Using GPAW with PBE, we computed the formation energy and volume per atom of 8 crystals of three elements. The results are listed in the table.

| crystal | structure | formation energy (eV/atom) | volume per atom (Å³) |
|---|---|---|---|
| Sc2GeTe4 | Cmme | -0.8064 | 29.22 |
| Hg3Pt2Sn | R3m | -0.1223 | 22.93 |
| Ag2BrF | R-3m | -0.6474 | 19.49 |
| Si2GeC | Pm | 0.2841 | 15.72 |
| KTiO3 | P4mm | -2.2203 | 15.49 |
| ScNbH2 | Pmmm | -0.3183 | 11.57 |
| HfWN2 | P-3m1 | -0.7285 | 11.02 |
| VSi2C3 | P3m1 | -0.0791 | 10.88 |

The formation energy and the volume per atom did not appear to be related in any clear way. Of all the crystals in the table, Sc2GeTe4 had the largest volume per atom (29.22 Å³), and VSi2C3 had the smallest volume per atom (10.88 Å³). Because PBE tends to give slightly larger volumes than measured, the densities were probably slightly too low.